Calculated change in volume per atom, gap between filled and empty levels and distance to the site's neighbours of phosphorus-doped crystals that contain oxygen

In this example we look at 9 phosphorus-doped crystals that contain oxygen. For each of them the table gives the change in volume per atom, gap between filled and empty levels and distance to the site's neighbours, all calculated with r2SCAN using the unnamed plane-wave code.

\begin{tabular}{lrrrrr}
\hline
crystal & crystal structure & defect & change in volume (\%) & gap between filled and empty levels (eV) & mean distance to neighbours (Å) \\
\hline
MgBi2O6 & P4\_2/mnm & P-doped, cell of 36 atoms & 11.5 & 0.000 & 1.49 \\
YVO4 & I4\_1/a & P-doped, cell of 24 atoms & 5.8 & 0.775 & 2.17 \\
MgSc2GeO6 & P2\_1/c & P-doped, cell of 40 atoms & 5.7 & 1.422 & 2.40 \\
V2O5 & Pmmn & P-doped, cell of 28 atoms & 4.7 & 0.000 & 1.51 \\
ZnGaNO & Pca2\_1 & P-doped, cell of 32 atoms & 3.9 & 1.522 & 2.23 \\
ZnCr2O4 & I4\_1/amd & P-doped, cell of 28 atoms & 3.8 & 0.537 & 2.25 \\
ZnMoO4 & P2/c & P-doped, cell of 48 atoms & 2.8 & 0.000 & 2.13 \\
Ga4GeO8 & C2/m & P-doped, cell of 39 atoms & 2.2 & 1.232 & 2.28 \\
Pb3O4 & Pbam & P-doped, cell of 28 atoms & -4.5 & 0.000 & 1.76 \\
\hline
\end{tabular}

As a rule of thumb for this table, a larger gap between filled and empty levels mostly comes with a larger distance to the site's neighbours, even if not every pair of crystals follows it. An exception can be found in P-doped ZnGaNO and P-doped Ga4GeO8. With 1.522 eV, P-doped ZnGaNO has a larger gap between filled and empty levels than P-doped Ga4GeO8 with 1.232 eV, yet its distance to the site's neighbours (2.23 Å) is smaller than the distance to the site's neighbours of P-doped Ga4GeO8 (2.28 Å).